**Minimum direct gaps for crystals that contain bismuth**

Calculated values of minimum direct gaps for 10 crystals that contain bismuth follow. Method: HSE06@PBE. Program: GPAW. The structures used here were first relaxed with PBE. The mean atomic mass is not a calculated result. It follows from the formula.

| crystal | structure | mean atomic mass (u) | minimum direct gap (eV) |
|---|---|---|---|
| LaGa2BiO6 | R3 | 58 | 4.59 |
| LiSn2BiO6 | P4/mmm | 55 | 4.25 |
| AlBiO3 | R3m | 57 | 4.09 |
| CsZr2BiO6 | P4/mmm | 62 | 4.01 |
| Sn4BiSb3O14 | R-3m | 58 | 3.25 |
| KSrHfBiO6 | F-43m | 61 | 2.97 |
| LiBiO3 | R-3 | 53 | 2.57 |
| NaBiS2 | R-3m | 74 | 2.24 |
| Li2Pt4BiAsO8 | P4mm | 75 | 2.04 |
| K2NbBiO6 | Fm-3m | 48 | 1.84 |

Across these crystals, the minimum direct gap does not follow the mean atomic mass in any clear way. Of all entries, LaGa2BiO6 shows the largest minimum direct gap (4.59 eV) and K2NbBiO6 the smallest minimum direct gap (1.84 eV).